**Values of volume per atom and net spin moment per atom obtained for crystals of space group Cmmm**

Calculations with PBE in VASP 6.6.1 gave the volume per atom and net spin moment per atom of 10 crystals of space group Cmmm, which are collected in the table below.

| crystal | volume per atom (Å³) | net moment per atom (μB) |
|---|---|---|
| La3Ni2Sn7 | 25.09 | 0.00 |
| Y11In9Fe4 | 24.11 | 0.20 |
| YMnGe3 | 19.21 | 0.00 |
| LaNi4Pt | 15.23 | 0.21 |
| Lu5Cr2B2C5 | 13.60 | 0.00 |
| Lu4Mn13C4 | 13.58 | 0.81 |
| Zr4Co13C4 | 11.92 | 0.16 |
| VIr3O8 | 10.75 | 0.05 |
| CrWO4 | 10.72 | 0.00 |
| Lu2Ni3B2C4 | 9.49 | 0.00 |

The volume per atom and the net spin moment per atom did not appear to be related in any clear way for these crystals. The net spin moment per atom of Lu5Cr2B2C5 was 0.00 μB and that of Lu4Mn13C4 was 0.81 μB, a clear difference, while their volume per atom was nearly equal at 13.60 Å³ and 13.58 Å³.